## Calculated minimum direct gap, ionisation energy and electron affinity for films with (100) faces

This table gives calculated values of the minimum direct gap, ionisation energy and electron affinity for 9 films with (100) faces, obtained with LDA in CP2K 2026.2. Structural relaxation preceded the calculations and was done with PBE.

```json
[
  {"crystal": "TiGeO4(100)", "crystal structure": "Cmmm", "film": "6.5 Å", "minimum direct gap (eV)": 2.271, "ionisation energy (eV)": 8.08, "electron affinity (eV)": 5.809},
  {"crystal": "Si3GeC2(100)", "crystal structure": "Imm2", "film": "8.1 Å", "minimum direct gap (eV)": 0.349, "ionisation energy (eV)": 5.24, "electron affinity (eV)": 5.016},
  {"crystal": "MgZnF4(100)", "crystal structure": "P-42_1m", "film": "4.7 Å", "minimum direct gap (eV)": 4.547, "ionisation energy (eV)": 9.31, "electron affinity (eV)": 4.762},
  {"crystal": "In2SeS(100)", "crystal structure": "Pmn2_1", "film": "4.1 Å", "minimum direct gap (eV)": 1.237, "ionisation energy (eV)": 5.72, "electron affinity (eV)": 4.696},
  {"crystal": "Sc2GeTe3Se(100)", "crystal structure": "Imm2", "film": "8.7 Å", "minimum direct gap (eV)": 0.577, "ionisation energy (eV)": 5.04, "electron affinity (eV)": 4.521},
  {"crystal": "Zn3Cd2TeSe4(100)", "crystal structure": "Imm2", "film": "8.5 Å", "minimum direct gap (eV)": 1.326, "ionisation energy (eV)": 5.62, "electron affinity (eV)": 4.292},
  {"crystal": "Ga5AsP4(100)", "crystal structure": "Imm2", "film": "7.9 Å", "minimum direct gap (eV)": 1.155, "ionisation energy (eV)": 5.39, "electron affinity (eV)": 4.235},
  {"crystal": "Ga2In3As5(100)", "crystal structure": "I-4m2", "film": "4.3 Å", "minimum direct gap (eV)": 1.028, "ionisation energy (eV)": 5.15, "electron affinity (eV)": 4.118},
  {"crystal": "LaAlO3(100)", "crystal structure": "I4/mcm", "film": "5.4 Å", "minimum direct gap (eV)": 3.672, "ionisation energy (eV)": 5.99, "electron affinity (eV)": 2.422}
]
```

As a rule, a higher ionisation energy goes with a larger minimum direct gap, though not in every case. The tendency does not hold for TiGeO4(100) and LaAlO3(100). The ionisation energy of TiGeO4(100), 8.08 eV, is higher than that of LaAlO3(100), 5.99 eV, but its minimum direct gap, 2.271 eV, is smaller than the 3.672 eV of LaAlO3(100). MgZnF4(100) has the largest minimum direct gap in the table (4.547 eV). The smallest minimum direct gap is found for Si3GeC2(100) (0.349 eV).